**Computed change in volume per atom and distance to the site's neighbours for a set of point defects in crystals that contain zinc**

For each of 12 point defects in crystals that contain zinc, we calculated the change in volume per atom and distance to the site's neighbours with r2SCAN+D3(BJ)-ATM, using the unnamed plane-wave code, and the results are collected in the table below.

```
crystal,crystal structure,defect,change in volume (%),mean distance to neighbours (Å)
ZnCdSe2,P3m1,"S-doped, cell of 36 atoms",-0.76,2.438
ZnCdTe2,R3m,25% Al,-0.33,2.702
ZnCu2GeTe4,I-4,"Al-doped, cell of 40 atoms",-0.26,2.621
NaZnP,P4/nmm,"Li-doped, +3% biaxial strain in the (001) plane, cell of 24 atoms",-0.11,2.547
ZnF2,rutile,"Al-doped, cell of 48 atoms",0.28,1.829
Mg5ZnO6,Amm2,"Na-doped, cell of 48 atoms",0.74,2.197
ZnS,zinc blende,"Ta-doped, cell of 54 atoms",0.97,2.407
ZnGeSb2,I-42d,"Te-doped, cell of 32 atoms",1.11,2.722
ZnCu2SiSe4,Pmn2_1,"Cd-doped, cell of 32 atoms",1.51,2.630
ZnO,wurtzite,"F-doped, cell of 36 atoms",1.68,2.160
Th2Zn,I4/mcm,25% Cd,2.66,2.765
Ca3Zn2Cu2P4,P-3m1,"Sb-doped, cell of 33 atoms",2.71,2.504
```

If you compare the change in volume per atom with the distance to the site's neighbours crystal by crystal, no clear trend appears.